The formation energy, density of states near the Fermi level and density shown below for 10 crystals of space group P-6m2 were calculated with LDA, with every run done in SIESTA 5.4.2.

| crystal | formation energy (eV/atom) | DOS within 0.2 eV of the Fermi level (states/eV per atom) | density (g/cm³) |
|---|---|---|---|
| TaCo6Mo | −0.270 | 0.94 | 11.86 |
| TaWSi2 | −0.223 | 0.46 | 11.74 |
| Zr3Hf | 0.004 | 0.99 | 8.72 |
| TaReS4 | −0.962 | 0.71 | 7.93 |
| ZrTiMoC | −0.287 | 0.90 | 7.21 |
| NbBiSe4 | −0.369 | 0.88 | 7.20 |
| VMoTe2Se2 | −0.445 | 0.38 | 7.15 |
| MoSnSe4 | −0.291 | 0.32 | 6.61 |
| Sn2SbI | −0.319 | 0.17 | 6.24 |
| NbSbP2Cl2 | −0.304 | 0.46 | 4.95 |

There is a general trend for the density and the density of states near the Fermi level to rise together, although it does not hold for every crystal. The rule does not hold for every pair. Although TaWSi2 has the higher density (11.74 g/cm³, compared with 7.21 g/cm³ for ZrTiMoC), its density of states near the Fermi level of 0.46 states/eV per atom is lower than the 0.90 states/eV per atom of ZrTiMoC. Among the crystals that contain tantalum, 3 in number, the mean density is 10.51 g/cm³, against 6.87 g/cm³ among the others.